# Films with (11-20) faces: ionisation energy, minimum direct gap and electron affinity

Here we report the ionisation energy, minimum direct gap and electron affinity for 10 films with (11-20) faces, all calculated with PBE+D4 using VASP 6.6.1. All structures use geometries that PBE relaxed beforehand.

| crystal | crystal structure | film | ionisation energy (eV) | minimum direct gap (eV) | electron affinity (eV) |
|---|---|---|---|---|---|
| Zn2CdHgS4(11-20) | P3m1 | 10.0 Å | 5.9 | 1.5 | 4.4 |
| In2TeC(11-20) | R3m | 8.0 Å | 4.8 | 0.7 | 4.2 |
| In2SbP(11-20) | – | 9 Å, Sb at the surface | 4.9 | 0.9 | 4.0 |
| LiAlS2(11-20) | R3m | 9.5 Å | 5.9 | 2.3 | 3.8 |
| Zn3Se2S(11-20) | P3m1 | 6.0 Å | 5.8 | 2.1 | 3.7 |
| Al2CuAgO4(11-20) | P-6m2 | 4.4 Å | 4.6 | 1.0 | 3.6 |
| GaInSbAs(11-20) | P3m1 | 4.4 Å | 5.2 | 1.6 | 3.6 |
| Sr2AgAuBi2(11-20) | P-6m2 | 4.9 Å | 3.8 | 0.7 | 3.2 |
| CsMgCl3(11-20) | P6_3/mmc | 14.9 Å | 6.8 | 4.7 | 2.1 |
| CsRbI2(11-20) | R-3m | 13.5 Å | 5.1 | 3.4 | 1.8 |

GaInSbAs(11-20) and CsRbI2(11-20) have nearly the same ionisation energy (5.2 eV and 5.1 eV) but clearly different minimum direct gaps (1.6 eV and 3.4 eV). A higher ionisation energy generally goes with a larger minimum direct gap in this table. Zn2CdHgS4(11-20) and CsRbI2(11-20) run against this tendency: Zn2CdHgS4(11-20) has the higher ionisation energy (5.9 eV against 5.1 eV), yet its minimum direct gap is smaller (1.5 eV against 3.4 eV).